### Calculated ionisation energy and minimum direct gap of sheets that contain indium

This table lists the ionisation energy and minimum direct gap of 7 sheets that contain indium. All values were calculated with PBE0@PBE in GPAW. The crystal structures were relaxed beforehand, with PBE+D3(BJ).

| crystal | form | ionisation energy (eV) | minimum direct gap (eV) |
|---|---|---|---|
| In3Se2S | single layer | 6.913 | 3.2 |
| InTe | single layer | 6.163 | 2.9 |
| Ga5In3Se8 | single layer | 6.624 | 3.2 |
| InSe | single layer | 6.818 | 3.1 |
| In8Te2Se5S | single layer | 6.661 | 2.9 |
| InS | parallel, S over S | 7.044 | 3.0 |
| In2SeS | single layer | 6.377 | 3.2 |

Start with the extremes. InS has the highest ionisation energy in the table, at 7.044 eV. InTe has the lowest, at 6.163 eV. Now compare minimum direct gap and ionisation energy. In this table there is no clear relation between them.